Calculations with PBE in VASP gave the volume per atom and density of 17 crystals that contain boron, which are collected in this table. The mean atomic mass was taken from the formula and was not calculated. PBE usually gives volumes slightly larger than measured, and so densities slightly too low.

```
crystal   structure  volume per atom (Å³)  density (g/cm³)  mean atomic mass (u)
IrB3         P4/mmm                   8.5             10.9                  56.2
PbB2         P4/nmm                  14.7              8.6                  76.3
PbB3Sb         P4mm                  16.9              7.1                  72.3
Sm2RhB2      P6/mmm                  20.6              6.8                  85.0
NbB2         P6/mmm                   9.3              6.8                  38.2
Nb3B5         P-6m2                  10.2              6.8                  41.6
PdB3          P-6m2                   8.7              6.6                  34.7
InB3As4        Amm2                  17.7              5.2                  55.9
Sr3BBi        Pm-3m                  33.7              4.8                  96.5
BAs2         P4/mmm                  20.2              4.4                  53.6
B2Te         P4/mmm                  19.9              4.2                  49.7
SrB            R-3m                  21.7              3.8                  49.2
Si3B          Fm-3m                  12.6              3.1                  23.8
B4C            C2/c                   6.6              2.8                  11.1
ZrAl3B3N      I-4m2                  17.7              2.6                  27.3
Be3B2         P-3m1                   7.4              2.2                   9.7
B5P            P4mm                  13.5              1.7                  14.2
```

Crystals with a higher mean atomic mass mostly had a higher density as well. The tendency did not hold for Sr3BBi and IrB3. Sr3BBi had a mean atomic mass of 96.5 u and a density of 4.8 g/cm³, while IrB3 had 56.2 u and 10.9 g/cm³, so the higher mean atomic mass came with the lower density. The atoms of Sr3BBi were heavier than those of IrB3, yet Sr3BBi was the less dense crystal. The reason was its larger volume per atom, 33.7 Å³ compared with 8.5 Å³. IrB3 and InB3As4 had nearly the same mean atomic mass, 56.2 u and 55.9 u, but clearly different densities, 10.9 g/cm³ and 5.2 g/cm³.